Table of band gap and ionisation energy, films with (010) faces that contain selenium

8 films with (010) faces that contain selenium are listed below with their band gap and ionisation energy. All values were calculated with PBE in VASP. The structures used here were first relaxed with PBEsol.

| crystal | crystal structure | film | band gap (eV) | ionisation energy (eV) |
|---|---|---|---|---|
| SnPb2TeSe2(010) | Imm2 | 6.2 Å | 0.923 | 4.1 |
| GaCuSeS(010) | Cc | 3.8 Å | 2.019 | 5.6 |
| Pb6Te3Se2S(010) | C2/m | 19.9 Å | 0.422 | 4.6 |
| GeSnTeSe(010) | Cm | 10.4 Å | 0.499 | 4.5 |
| CuAgSnSe3(010) | Cm | 4.1 Å | 0.600 | 5.1 |
| Ga2Se3(010) | Cc | 17.5 Å | 1.301 | 5.3 |
| ZnCdSe2(010) | Cm | 8.3 Å | 1.806 | 5.8 |
| LiAsSe2(010) | Cc | 13.5 Å | 0.636 | 5.2 |

Pb6Te3Se2S(010) sits at the bottom in band gap with 0.422 eV. GaCuSeS(010) sits at the top with 2.019 eV. In most cases, the band gap is larger where the ionisation energy is higher. One case against the trend: for Pb6Te3Se2S(010) the ionisation energy is 4.6 eV and the band gap is 0.422 eV, for SnPb2TeSe2(010) the ionisation energy is 4.1 eV and the band gap is 0.923 eV. The higher ionisation energy here comes with the smaller band gap. Averaged over the 3 crystals that contain tellurium, the band gap is 0.615 eV. Averaged over the others, it is 1.272 eV.